**Table of mean nearest-neighbour distance and band gap for films that contain antimony**

For 11 films that contain antimony, I computed the mean nearest-neighbour distance and band gap with SIESTA at the PBE level, and the results are collected in the following table.

```
crystal           crystal structure                     film  mean nearest-neighbour distance (Å)  band gap (eV)
Sb3As(0001)                       –  15 Å, As at the surface                                 2.89            0.0
ZrSb(001)                         –   8 Å, Sb at the surface                                 2.91            0.0
In3Sb(111)                        –   9 Å, Sb at the surface                                 3.10            0.0
AlGaSbP(11-20)                  R3m                    6.2 Å                                 2.46            0.2
ZnSnSbAs(110)                     –   9 Å, As at the surface                                 2.62            0.2
In3Sb2As(100)                 I-4m2                    6.9 Å                                 2.80            0.4
InSb(110)               zinc blende                   14.1 Å                                 2.87            0.5
Ga4BiSbP2(11-20)                  –   8 Å, Bi at the surface                                 2.46            0.8
Ga2SbP(11-20)                     –   8 Å, Sb at the surface                                 2.45            0.8
In3SbP2(11-20)                 P3m1                    8.7 Å                                 2.63            1.0
AlGaSbAs(11-20)                P3m1                    8.5 Å                                 2.54            1.2
```

Crystals that contain gallium, of which there are 4, average 0.8 eV in band gap, while the others average 0.3 eV. Where one crystal has a larger band gap than another, its mean nearest-neighbour distance is in most cases smaller. Compared with AlGaSbP(11-20), In3SbP2(11-20) has a larger band gap, 1.0 eV against 0.2 eV. Its mean nearest-neighbour distance, however, is larger: 2.63 Å for In3SbP2(11-20) and 2.46 Å for AlGaSbP(11-20).